I calculated the outward shift of the neighbours and defect formation energy of 21 cadmium vacancies with PET-OMat-S+D3(BJ) in UPET. The results are in the table.

```json
[
  {"crystal": "ZnCdHgSe3", "crystal structure": "Imm2", "defect": "Cd vacancy, cell of 29 atoms", "mean outward shift of neighbours (Å)": -0.32, "defect formation energy (eV)": 2.743},
  {"crystal": "CdAs2", "crystal structure": "I4_122", "defect": "Cd vacancy, cell of 23 atoms", "mean outward shift of neighbours (Å)": -0.13, "defect formation energy (eV)": 1.247},
  {"crystal": "Cd6TeSe2S3", "crystal structure": "Cm", "defect": "Cd vacancy (site 5 of 6), cell of 35 atoms", "mean outward shift of neighbours (Å)": -0.13, "defect formation energy (eV)": 2.959},
  {"crystal": "Cd8Te6SeS", "crystal structure": "Pmm2", "defect": "Cd vacancy (next to 2 Se and 2 Te), cell of 31 atoms", "mean outward shift of neighbours (Å)": -0.32, "defect formation energy (eV)": 2.295},
  {"crystal": "CdGeAs2", "crystal structure": "I-42d", "defect": "Cd vacancy, cell of 31 atoms", "mean outward shift of neighbours (Å)": -0.39, "defect formation energy (eV)": 1.330},
  {"crystal": "Zn3CdS4", "crystal structure": "P3m1", "defect": "Cd vacancy, cell of 31 atoms", "mean outward shift of neighbours (Å)": -0.20, "defect formation energy (eV)": 3.276},
  {"crystal": "Cd3Te2Se", "crystal structure": "P3m1", "defect": "Cd vacancy (next to 1 Se and 3 Te), cell of 23 atoms", "mean outward shift of neighbours (Å)": -0.26, "defect formation energy (eV)": 2.449},
  {"crystal": "Cd5HgS6", "crystal structure": "Cm", "defect": "Cd vacancy (site 3 of 5), cell of 23 atoms", "mean outward shift of neighbours (Å)": -0.10, "defect formation energy (eV)": 3.952},
  {"crystal": "Ga2CdSe4", "crystal structure": "I-4", "defect": "Cd vacancy, +3% biaxial strain in the (001) plane, cell of 34 atoms", "mean outward shift of neighbours (Å)": -0.30, "defect formation energy (eV)": 2.880},
  {"crystal": "Zn2Cd2SeS3", "crystal structure": "P3m1", "defect": "Cd vacancy (site 2 of 2), cell of 31 atoms", "mean outward shift of neighbours (Å)": -0.15, "defect formation energy (eV)": 3.580},
  {"crystal": "MgZn4Cd3O8", "crystal structure": "P3m1", "defect": "Cd vacancy, cell of 31 atoms", "mean outward shift of neighbours (Å)": 0.05, "defect formation energy (eV)": 4.782},
  {"crystal": "Cd2TeSe", "crystal structure": "R3m", "defect": "Cd vacancy (next to 1 Se and 3 Te), cell of 27 atoms", "mean outward shift of neighbours (Å)": -0.40, "defect formation energy (eV)": 2.223},
  {"crystal": "MgCd4Te4S", "crystal structure": "Cm", "defect": "Cd vacancy (site 4 of 4), cell of 29 atoms", "mean outward shift of neighbours (Å)": -0.43, "defect formation energy (eV)": 2.362},
  {"crystal": "Cd4TeSeS2", "crystal structure": "R3m", "defect": "Cd vacancy (next to 1 S and 3 Se), cell of 31 atoms", "mean outward shift of neighbours (Å)": -0.26, "defect formation energy (eV)": 2.776},
  {"crystal": "MgZn2CdS4", "crystal structure": "P3m1", "defect": "Cd vacancy, cell of 31 atoms", "mean outward shift of neighbours (Å)": -0.19, "defect formation energy (eV)": 3.571},
  {"crystal": "MnCdS2", "crystal structure": "R3m", "defect": "Cd vacancy, cell of 27 atoms", "mean outward shift of neighbours (Å)": -0.18, "defect formation energy (eV)": 2.273},
  {"crystal": "Cd6Se5S", "crystal structure": "Cm", "defect": "Cd vacancy (site 5 of 6), cell of 23 atoms", "mean outward shift of neighbours (Å)": -0.15, "defect formation energy (eV)": 3.453},
  {"crystal": "MgZnCdO3", "crystal structure": "P3m1", "defect": "Cd vacancy (site 1 of 2), cell of 35 atoms", "mean outward shift of neighbours (Å)": 0.10, "defect formation energy (eV)": 4.666},
  {"crystal": "MgZn2CdO4", "crystal structure": "Pm", "defect": "Cd vacancy, cell of 31 atoms", "mean outward shift of neighbours (Å)": 0.07, "defect formation energy (eV)": 4.672},
  {"crystal": "CsCdF3", "crystal structure": "cubic perovskite", "defect": "Cd vacancy, cell of 39 atoms", "mean outward shift of neighbours (Å)": 0.18, "defect formation energy (eV)": 6.784},
  {"crystal": "Zn4Cd2Te3S3", "crystal structure": "Cm", "defect": "Cd vacancy (next to 2 S and 2 Te), cell of 35 atoms", "mean outward shift of neighbours (Å)": -0.43, "defect formation energy (eV)": 1.844}
]
```

Crystals with a higher defect formation energy mostly have a larger outward shift of the neighbours as well, though not without exceptions. Not every pair follows the tendency. The Cd vacancy in Ga2CdSe4 has a higher defect formation energy than the Cd vacancy in CdAs2 (2.880 eV against 1.247 eV), yet its outward shift of the neighbours of -0.30 Å is smaller than the -0.13 Å of the Cd vacancy in CdAs2. Defect energies are for neutral defects, with atoms exchanged with the pure elements.